# Results for crystals of space group Aem2: formation energy, volume per atom, lattice parameter c and density

Each of the 13 crystals of space group Aem2 in the table has its formation energy, volume per atom, lattice parameter c and density listed, as calculated with r2SCAN in the unnamed code.

| crystal | formation energy (eV/atom) | volume per atom (Å³) | c (Å) | density (g/cm³) |
|---|---|---|---|---|
| Hf3TaSiC | −0.46 | 15.96 | 8.74 | 13.12 |
| Hf3TaSiGe | −0.69 | 18.09 | 9.21 | 12.50 |
| VMoSi2Ge2 | −0.23 | 13.87 | 7.99 | 6.95 |
| In2HgTe4 | −0.40 | 36.32 | 12.58 | 6.14 |
| CdCu2SnTe4 | −0.22 | 30.43 | 12.38 | 5.93 |
| ZrCdCu2Te4 | −0.38 | 30.34 | 12.47 | 5.75 |
| CdCu2SiTe4 | −0.15 | 28.31 | 12.10 | 5.70 |
| CdCu2SiSe4 | −0.37 | 22.81 | 11.36 | 5.31 |
| Al2GaInN4 | −0.95 | 11.79 | 9.09 | 5.18 |
| Li2HgSiSe4 | −0.84 | 24.43 | 11.07 | 4.74 |
| TiZnCu2Se2S2 | −0.75 | 20.45 | 10.92 | 4.69 |
| Al3In3Sb2AsP3 | −0.41 | 25.98 | 11.66 | 4.46 |
| CdCu2SiS4 | −0.52 | 19.46 | 10.82 | 4.22 |

In most pairs, the crystal with the larger lattice parameter c also has the larger volume per atom. Compare ZrCdCu2Te4 with CdCu2SnTe4. With 12.47 Å, ZrCdCu2Te4 has a larger lattice parameter c than CdCu2SnTe4 (12.38 Å), and still its volume per atom of 30.34 Å³ is smaller than that of CdCu2SnTe4, which is 30.43 Å³. No crystal here exceeds the lattice parameter c of In2HgTe4, which is 12.58 Å, and none falls below that of VMoSi2Ge2, which is 7.99 Å. For the 4 crystals that contain tellurium, the mean lattice parameter c is 12.38 Å. For all other crystals it is 10.10 Å.